## Computed maximum gap near the Fermi level and defect formation energy of point defects in crystals that contain hafnium

For each of 6 point defects in crystals that contain hafnium, the maximum gap near the Fermi level and defect formation energy were calculated with PBE in CP2K and entered in the table below.

```json
[
  {"crystal": "HfS2", "crystal structure": "–", "defect": "S vacancy, sheet, cell of 35 atoms", "max. gap near the Fermi level (eV)": 1.6, "defect formation energy (eV)": 3.703},
  {"crystal": "Hf3TiO8", "crystal structure": "I-42m", "defect": "Ti-on-Hf antisite (8-fold site), cell of 24 atoms", "max. gap near the Fermi level (eV)": 2.4, "defect formation energy (eV)": 2.715},
  {"crystal": "ZrHfGe2O8", "crystal structure": "I-4m2", "defect": "Zr-on-Ge antisite (site 2 of 2), cell of 36 atoms", "max. gap near the Fermi level (eV)": 4.0, "defect formation energy (eV)": -3.407},
  {"crystal": "HfTiPb2O6", "crystal structure": "Pmm2", "defect": "Hf-on-Ti antisite, cell of 40 atoms", "max. gap near the Fermi level (eV)": 2.4, "defect formation energy (eV)": -1.461},
  {"crystal": "HfSnO4", "crystal structure": "Cmmm", "defect": "O vacancy (next to 2 Hf and 1 Sn), cell of 23 atoms", "max. gap near the Fermi level (eV)": 2.0, "defect formation energy (eV)": 4.130},
  {"crystal": "Ba3Hf2SnO9", "crystal structure": "P-3m1", "defect": "Hf-on-Ba antisite (site 1 of 2), cell of 30 atoms", "max. gap near the Fermi level (eV)": 2.2, "defect formation energy (eV)": 1.226}
]
```

Sorting the table by defect formation energy shows the maximum gap near the Fermi level decreasing for the most part. A departure from this is found for the Ti-on-Hf antisite in Hf3TiO8 and the Hf-on-Ba antisite in Ba3Hf2SnO9. Although the defect formation energy of the Ti-on-Hf antisite in Hf3TiO8 is higher (2.715 eV versus 1.226 eV), its maximum gap near the Fermi level is larger (2.4 eV versus 2.2 eV). The maximum gap near the Fermi level ranges from 1.6 eV for the S vacancy in HfS2 to 4.0 eV for the Zr-on-Ge antisite in ZrHfGe2O8.